## Distance to the site's neighbours and density of states near the Fermi level for a set of aluminium-doped crystals

The values in the table come from PBE calculations in GPAW and give the distance to the site's neighbours and density of states near the Fermi level of 9 aluminium-doped crystals.

```
crystal   crystal structure                      defect  mean distance to neighbours (Å)  DOS within 0.4 eV of the Fermi level (states/eV per atom)
NbC             zinc blende  Al-doped, cell of 32 atoms                            2.054                                                      0.486
Cu3Sn              P6_3/mmc  Al-doped, cell of 24 atoms                            2.670                                                      0.280
Si4GeC3               P-43m  Al-doped, cell of 32 atoms                            2.148                                                      0.189
SiGe2C                 Pmm2  Al-doped, cell of 32 atoms                            2.461                                                      0.180
Si2Ge2C                 R3m  Al-doped, cell of 30 atoms                            2.398                                                      0.177
Si3Ge3C2               P3m1  Al-doped, cell of 32 atoms                            2.359                                                      0.166
CaBe2Ge2             P4/nmm  Al-doped, cell of 30 atoms                            2.525                                                      0.145
Si6GeC                 P3m1  Al-doped, cell of 32 atoms                            2.382                                                      0.133
HfC                P6_3/mmc  Al-doped, cell of 32 atoms                            2.248                                                      0.130
```

Al-doped NbC has the highest density of states near the Fermi level in the table, 0.486 states/eV per atom, and Al-doped HfC has the lowest, 0.130 states/eV per atom. Across the table, the distance to the site's neighbours gives no clear indication of the density of states near the Fermi level. The 6 crystals that contain germanium have a mean density of states near the Fermi level of 0.165 states/eV per atom, the others a mean of 0.299 states/eV per atom.